These are my PBEsol results from VASP for 12 crystals of space group P-6m2, listing the elastic constant C33 and shear modulus of each.

| crystal | C33 (GPa) | shear modulus (GPa) |
|---|---|---|
| ZrHf5 | 203.30 | 52.59 |
| NbAlMoC | 322.63 | 127.45 |
| Sc2AlGaO6 | 296.17 | 94.76 |
| W3Mo2C5 | 952.95 | 285.36 |
| Pt3Ru3W2 | 631.59 | 158.62 |
| Al2CuSiN4 | 316.36 | 90.06 |
| Y4As2S3 | 132.45 | 31.83 |
| AlGaIn2S6 | 152.48 | 30.07 |
| NbAlWC | 340.33 | 130.44 |
| Al2AgAuO4 | 502.69 | 68.26 |
| LuGaIn2O6 | 240.90 | 55.27 |
| MgTiAl2N4 | 311.86 | 83.55 |

I see a tendency for a higher elastic constant C33 to come with a higher shear modulus, with a few entries that don't follow it. It doesn't hold for every pair. For Al2AgAuO4 I get an elastic constant C33 of 502.69 GPa and a shear modulus of 68.26 GPa, for Sc2AlGaO6 an elastic constant C33 of 296.17 GPa and a shear modulus of 94.76 GPa, so Al2AgAuO4 has the higher elastic constant C33 but its shear modulus is lower. Of all the entries, W3Mo2C5 comes out with the highest shear modulus (285.36 GPa), while the lowest shear modulus belongs to AlGaIn2S6 (30.07 GPa). Averaged over the 3 crystals that contain tungsten, the shear modulus is 191.47 GPa. For the rest it is 70.43 GPa.